For 20 crystals that contain oxygen we calculated the band gap and density with PBE, using VASP. The results are collected in the table below. The mean atomic mass is not a calculated quantity but follows directly from the chemical formula.

\begin{tabular}{lrrrr}
\hline
crystal & structure & mean atomic mass (u) & band gap (eV) & density (g/cm³) \\
\hline
Sr5Sb3O12 & P-1 & 49.8 & 0.000 & 5.6 \\
CrBiO3 & P4mm & 61.8 & 0.000 & 8.3 \\
SrNbO3 & cubic perovskite & 45.7 & 0.000 & 5.7 \\
MgCd2Cu3O6 & P3m1 & 44.6 & 0.000 & 5.6 \\
TaIr3O8 & Cmmm & 73.8 & 0.000 & 10.8 \\
K2ZrNiO4 & F-43m & 36.5 & 0.000 & 2.8 \\
AuAsO2 & P4mm & 76.0 & 0.000 & 8.8 \\
InAgSeO & P3m1 & 79.4 & 0.000 & 6.1 \\
NaLiTiCoO4 & Cm & 25.1 & 0.208 & 4.1 \\
SrCd4PbO6 & Cmmm & 70.0 & 0.258 & 6.8 \\
TiFe2PbO6 & R3 & 46.3 & 0.758 & 6.6 \\
Cs3Na3Br2O2 & Fmmm & 66.0 & 0.959 & 3.6 \\
MgZn5O6 & P3m1 & 37.3 & 0.974 & 5.0 \\
Li2PbTeO6 & R3 & 44.5 & 1.016 & 6.5 \\
Nb2WO8 & Cmmm & 45.2 & 1.118 & 6.2 \\
Sr4ScNbO8 & C2/m & 44.0 & 2.381 & 4.9 \\
Nb2Pb4O9 & P-3m1 & 77.2 & 2.426 & 7.8 \\
BaSrHfTiO6 & Amm2 & 54.7 & 2.799 & 6.6 \\
La2ScGaO6 & Fm-3m & 48.8 & 3.122 & 6.4 \\
ZrHf3O8 & I-42m & 62.9 & 4.426 & 9.2 \\
\hline
\end{tabular}

Although their densities are nearly equal, at 6.5 g/cm³ for Li2PbTeO6 and 6.6 g/cm³ for BaSrHfTiO6, the two crystals differ markedly in band gap: 1.016 eV against 2.799 eV. For the crystals in the table, the density and the band gap appear to be unrelated.